Elastic constant C12, minimum optical phonon frequency and elastic constant C11 of crystals that contain niobium

This entry covers 14 crystals that contain niobium. Their elastic constant C12, minimum optical phonon frequency and elastic constant C11 come from PET-OMAD-S calculations run in UPET.

| crystal | C12 (GPa) | min. optical phonon at Γ (cm⁻¹) | C11 (GPa) |
|---|---|---|---|
| NbW2CN2 (P-6m2) | 207.83 | 138 | 584 |
| Hf2NbC3 (I4/mmm) | 192.15 | 125 | 458 |
| TaNbVN3 (P3m1) | 168.28 | 142 | 561 |
| Nb2SiC (P-6m2) | 163.39 | 159 | 289 |
| NbWC (P3m1) | 150.05 | 131 | 407 |
| Zr2Ti4NbN7 (R-3m) | 136.39 | 94 | 435 |
| NbWSi2C4 (P3m1) | 125.33 | 80 | 332 |
| NbO (Pm-3m) | 117.37 | 141 | 475 |
| Nb2SiAs (P6_3/mmc) | 103.34 | 108 | 207 |
| Ti2NbAl5 (P4/mmm) | 88.89 | 150 | 172 |
| ZrNb3Al2C2 (P3m1) | 76.31 | 77 | 266 |
| NbAl10W (R-3) | 49.99 | 129 | 210 |
| NbAu3Se4 (P-43m) | 19.63 | 31 | 69 |
| Li2TaNbSe6 (R-3) | 7.32 | -56 | 82 |

Looking at the elastic constant C12, Li2TaNbSe6 is at the low end of the table with 7.32 GPa and NbW2CN2 at the high end with 207.83 GPa. As a rule, the elastic constant C11 and the elastic constant C12 go up together here, though not in every case. NbO and Nb2SiC go against this: NbO has an elastic constant C11 of 475 GPa and Nb2SiC one of 289 GPa, but the elastic constant C12 is 117.37 GPa for NbO and 163.39 GPa for Nb2SiC, so that of NbO is lower. Splitting the table helps here: 3 crystals contain nitrogen, with a mean elastic constant C12 of 170.83 GPa, against 99.43 GPa for the others.

If a phonon frequency below is negative, read it as imaginary. That is a sign the structure, in this form, is not stable.